For each of 8 films with (001) faces that contain oxygen, we calculated the mean nearest-neighbour distance and surface energy with rigid-ion Morse, using LAMMPS 22 Jul 2025, and the results are collected in the table below.

| crystal | crystal structure | film | mean nearest-neighbour distance (Å) | surface energy (J/m²) |
|---|---|---|---|---|
| ScAlO3(001) | Pnma | 7.4 Å | 1.92 | 2.3 |
| SiGeO4(001) | P2_1/c | 9.4 Å | 1.73 | 2.1 |
| ZrO2(001) | Pnma | 12.9 Å | 2.11 | 1.6 |
| LiScO2(001) | P4_12_12 | 9.9 Å | 1.98 | 1.3 |
| ZrTiO4(001) | I4_1/a | 10.4 Å | 1.90 | 1.1 |
| SrMgO2(001) | Pnma | 5.4 Å | 2.06 | 1.1 |
| ZnSnO3(001) | C2/m | 6.0 Å | 1.95 | 1.1 |
| SiO2(001) | rutile | 5.4 Å | 1.65 | 0.9 |

The mean nearest-neighbour distance ranges from 1.65 Å for SiO2(001) up to 2.11 Å for ZrO2(001). If you compare the surface energy with the mean nearest-neighbour distance crystal by crystal, no clear trend appears.